Calculations with HSE06@PBE in GPAW supplied the maximum atomic spin moment and gap between filled and empty levels of the 10 silicon vacancies shown in the table. The crystal structures were relaxed beforehand with r2SCAN.

```
crystal       crystal structure                                      defect  max. spin moment of an atom (μB)  gap between filled and empty levels (eV)
SiGeO4                   C222_1                Si vacancy, cell of 23 atoms                              0.60                                      2.83
SnSiO4                   C222_1                Si vacancy, cell of 23 atoms                              0.69                                      2.38
Si3SnO8                      C2  Si vacancy (site 1 of 2), cell of 23 atoms                              0.56                                      2.16
SiO2                   P4_12_12                Si vacancy, cell of 23 atoms                              0.57                                      2.16
Si3GeO8                      C2  Si vacancy (site 2 of 2), cell of 23 atoms                              0.56                                      2.10
Al2SiO5                     P-1  Si vacancy (site 1 of 2), cell of 31 atoms                              0.51                                      1.99
Mg2SiGeN4                   I-4                Si vacancy, cell of 39 atoms                              0.28                                      1.65
Si2N2O                   Cmc2_1                Si vacancy, cell of 29 atoms                              0.39                                      1.48
Ge2SiN4                   I-42d                Si vacancy, cell of 27 atoms                              0.27                                      1.33
HfSi2Ge2SnN8                 P1  Si vacancy (site 2 of 2), cell of 27 atoms                              0.29                                      1.05
```

The maximum atomic spin moment is largest for the Si vacancy in SnSiO4, with 0.69 μB, and smallest for the Si vacancy in Ge2SiN4, with 0.27 μB. On the whole, the gap between filled and empty levels increases with the maximum atomic spin moment, though the trend admits exceptions.

The Si vacancy in SnSiO4 has a larger maximum atomic spin moment than the Si vacancy in SiGeO4 (0.69 μB against 0.60 μB), yet its gap between filled and empty levels is smaller, at 2.38 eV against 2.83 eV. Of the entries, 7 contain oxygen. Their maximum atomic spin moment averages 0.55 μB, against 0.28 μB for the others.